Calculated mean nearest-neighbour distance and surface energy of films with (110) faces

This step of the workflow collects the mean nearest-neighbour distance and surface energy of 8 films with (110) faces, each calculated with PET-MAD-S 1.6 using UPET.

| crystal | crystal structure | film | mean nearest-neighbour distance (Å) | surface energy (J/m²) |
|---|---|---|---|---|
| BN(110) | zinc blende | 3.8 Å | 1.480 | 3.2 |
| TiN(110) | rock salt | 5.9 Å | 2.011 | 3.1 |
| V(110) | bcc | 8.5 Å | 2.461 | 2.6 |
| AlP(110) | zinc blende | 7.7 Å | 2.331 | 1.0 |
| Li2GaAu(110) | F-43m | 8.7 Å | 2.588 | 0.9 |
| LiAl(110) | Fd-3m | 9.0 Å | 2.700 | 0.8 |
| Li2S(110) | antifluorite | 4.0 Å | 2.375 | 0.6 |
| InAs(110) | zinc blende | 4.3 Å | 2.593 | 0.5 |

At 3.2 J/m², the surface energy of BN(110) is the highest in this set, while InAs(110) has the lowest surface energy, 0.5 J/m². Across most of the table, the crystals with a larger mean nearest-neighbour distance are the ones with a lower surface energy.

This does not hold for Li2GaAu(110) and Li2S(110). Although Li2GaAu(110) has the larger mean nearest-neighbour distance of the two (2.588 Å against 2.375 Å), its surface energy is higher, at 0.9 J/m² against 0.6 J/m². The 3 crystals that contain lithium have a mean surface energy of 0.8 J/m², against 2.1 J/m² for the rest.